**Calculated minimum optical phonon frequency, density and mean nearest-neighbour distance of crystals that contain titanium**

Using PBE as implemented in VASP 6.6.1, we computed the minimum optical phonon frequency, density and mean nearest-neighbour distance of 14 crystals that contain titanium. The table below summarizes these values. The mean atomic mass in the table is not a calculated result, but follows directly from the chemical formula.

| crystal | min. optical phonon at Γ (cm⁻¹) | mean atomic mass (u) | density (g/cm³) | mean nearest-neighbour distance (Å) |
|---|---|---|---|---|
| TiPtSi (half-Heusler) | 247.48 | 90.34 | 8.78 | 2.55 |
| HfTiB2 (R-3m) | 209.03 | 61.99 | 8.00 | 2.31 |
| CsTi2P2 (I4/mmm) | 46.79 | 58.12 | 3.60 | 2.74 |
| TiCo3 (Cu3Au type) | 176.32 | 56.17 | 7.98 | 2.55 |
| TiNbSi2 (P4/mmm) | 103.52 | 49.24 | 4.87 | 2.56 |
| BaTiO3 (R-3) | 105.67 | 46.64 | 5.20 | 2.06 |
| HfTi4N5 (I4/m) | 162.70 | 44.00 | 7.25 | 2.11 |
| TiSnO3 (Imma) | −196.60 | 42.91 | 5.81 | 2.09 |
| RbNaTiF6 (F-43m) | 73.80 | 30.03 | 2.92 | 2.07 |
| Ti2GeO6 (C222) | −34.06 | 29.37 | 2.54 | 1.78 |
| K3TiF7 (P4/mbm) | −65.36 | 27.10 | 2.65 | 2.21 |
| Ti2Si3C5 (R3m) | 73.40 | 24.00 | 3.45 | 1.92 |
| Ti3CO8 (P3m1) | −159.18 | 23.63 | 1.94 | 1.63 |
| TiC3O8 (C2/m) | −860.31 | 17.66 | 3.00 | 1.55 |

There is a broad tendency for the minimum optical phonon frequency to be higher in crystals whose mean atomic mass is higher. An exception is CsTi2P2: its mean atomic mass is higher than that of HfTi4N5 (58.12 u against 44.00 u), yet its minimum optical phonon frequency is lower (46.79 cm⁻¹ against 162.70 cm⁻¹). The same kind of exception also appears for TiSnO3 and Ti2Si3C5, where the higher mean atomic mass belongs to TiSnO3 (42.91 u against 24.00 u) and yet the minimum optical phonon frequency of TiSnO3 is lower, at −196.60 cm⁻¹ compared with 73.40 cm⁻¹ for Ti2Si3C5. The values of the minimum optical phonon frequency span from −860.31 cm⁻¹, found for TiC3O8, to 247.48 cm⁻¹, found for TiPtSi.

Where the table lists a negative phonon frequency, this should be read as an imaginary frequency, which means the structure is not stable in this form.